This entry covers 14 single layers. Their band gap, electron affinity and ionisation energy come from PBE calculations run in Quantum ESPRESSO.

```
crystal	band gap (eV)	electron affinity (eV)	ionisation energy (eV)
NbCoS4	0.0	5.2	5.26
CrI2	0.4	4.3	4.77
CrBrO	0.5	4.8	5.33
SnTe	0.7	3.4	4.13
VReS4	1.1	4.5	5.64
WO2	1.4	5.0	6.35
GeSnS2	1.7	3.1	4.78
CdHgBr4	2.2	4.9	7.08
SnPbBr4	2.2	4.3	6.55
CdI2	2.5	3.9	6.41
Zn2CdHgCl8	2.7	4.9	7.57
CdSnCl4	3.1	3.8	6.84
CaCdCl4	4.0	4.0	8.06
YCl3	5.1	3.3	8.39
```

In general, where the band gap is larger, the ionisation energy is higher too, with some exceptions. SnTe does not fit this tendency. Its band gap is larger than that of NbCoS4 (0.7 eV against 0.0 eV), yet its ionisation energy is lower (4.13 eV against 5.26 eV). The largest band gap belongs to YCl3, and the smallest to NbCoS4. The 4 crystals that contain chlorine have a mean band gap of 3.7 eV, the others one of 1.3 eV.